Calculated minimum direct gap and effective electron mass for crystals that contain carbon

Here we have 17 crystals that contain carbon, and the table gives their minimum direct gap and effective electron mass as we calculate them with GLLB-SC in GPAW. The geometry comes from another method: we relax each crystal structure with r2SCAN before computing anything else. One column is not a calculated result: the mean atomic mass, which we read off the formula.

<table>
<tr><th>crystal</th><th>mean atomic mass (u)</th><th>minimum direct gap (eV)</th><th>electron mass (mₑ)</th></tr>
<tr><td>SnC (zinc blende)</td><td>65.4</td><td>1.12</td><td>0.08</td></tr>
<tr><td>SnC (P6_3mc)</td><td>65.4</td><td>1.24</td><td>0.08</td></tr>
<tr><td>Mg4CBr4 (I4/mmm)</td><td>47.6</td><td>2.73</td><td>0.21</td></tr>
<tr><td>K2PtC2 (P-3m1)</td><td>59.5</td><td>2.47</td><td>0.36</td></tr>
<tr><td>TiC (zinc blende)</td><td>29.9</td><td>1.26</td><td>0.39</td></tr>
<tr><td>HfC (zinc blende)</td><td>95.3</td><td>1.14</td><td>0.50</td></tr>
<tr><td>ZrSiC2 (R3m)</td><td>35.8</td><td>2.08</td><td>0.60</td></tr>
<tr><td>CaCN2 (R-3m)</td><td>20.0</td><td>7.37</td><td>0.61</td></tr>
<tr><td>Y3CF5 (P-62m)</td><td>41.5</td><td>2.80</td><td>0.63</td></tr>
<tr><td>Si2SnC3 (P6_3mc)</td><td>35.2</td><td>3.35</td><td>0.65</td></tr>
<tr><td>NaCNO (R3m)</td><td>16.3</td><td>8.39</td><td>0.67</td></tr>
<tr><td>LiCNO (R3m)</td><td>12.2</td><td>8.24</td><td>0.70</td></tr>
<tr><td>Ag2CO3 (P2_1/m)</td><td>46.0</td><td>2.09</td><td>0.70</td></tr>
<tr><td>Zr2CN4 (P-3m1)</td><td>35.8</td><td>3.90</td><td>0.74</td></tr>
<tr><td>ZrC (zinc blende)</td><td>51.6</td><td>1.16</td><td>0.91</td></tr>
<tr><td>Ti2CN4 (P-3m1)</td><td>23.4</td><td>2.66</td><td>1.06</td></tr>
<tr><td>CaAs2C (R-3m)</td><td>50.5</td><td>1.33</td><td>1.14</td></tr>
</table>

When the minimum direct gap goes up, the mean atomic mass mostly goes down. Take Mg4CBr4 and TiC. The minimum direct gap of Mg4CBr4 is larger, 2.73 eV against 1.26 eV, but its mean atomic mass, 47.6 u, is higher than that of TiC, 29.9 u. Now look at Zr2CN4 and Ti2CN4, which give another exception. The minimum direct gap of Zr2CN4 is larger (3.90 eV versus 2.66 eV), but its mean atomic mass comes out higher than that of Ti2CN4 (35.8 u versus 23.4 u). For HfC we find a minimum direct gap of 1.14 eV and a mean atomic mass of 95.3 u. For ZrC the minimum direct gap is about the same, 1.16 eV, but the mean atomic mass is clearly different, 51.6 u.